### Calculated volume per atom, minimum optical phonon frequency, density and isotopically pure lattice thermal conductivity at 300 K of crystals of space group R3m

Calculations with r2SCAN in the unnamed plane-wave code give the volume per atom, minimum optical phonon frequency, density and isotopically pure lattice thermal conductivity at 300 K of the 6 crystals of space group R3m shown in the table.

| crystal | volume per atom (Å³) | min. optical phonon at Γ (cm⁻¹) | density (g/cm³) | lattice thermal conductivity at 300 K, single isotopes (W/(m K)) |
|---|---|---|---|---|
| Hg5Te4Se | 34.297 | 15.22 | 7.7 | 1 |
| Cd5Te2Se3 | 31.321 | 21.24 | 5.6 | 4 |
| Cd5Te4Se | 33.928 | 21.28 | 5.6 | 4 |
| Zn5Te4Se | 27.383 | 31.67 | 5.6 | 10 |
| AlGaIn2N4 | 13.182 | 66.72 | 6.0 | 65 |
| Sc3AlInN5 | 11.012 | 104.30 | 5.2 | 9 |

- Volume per atom and isotopically pure lattice thermal conductivity at 300 K tend to move in opposite directions, a larger volume per atom mostly going with a lower isotopically pure lattice thermal conductivity at 300 K.
- Although the volume per atom of Zn5Te4Se is larger than that of Sc3AlInN5 (27.383 Å³ against 11.012 Å³), its isotopically pure lattice thermal conductivity at 300 K is higher (10 W/(m K) against 9 W/(m K)).
- The isotopically pure lattice thermal conductivity at 300 K decreases steadily down the group: Zn5Te4Se 10 W/(m K), Cd5Te4Se 4 W/(m K), Hg5Te4Se 1 W/(m K).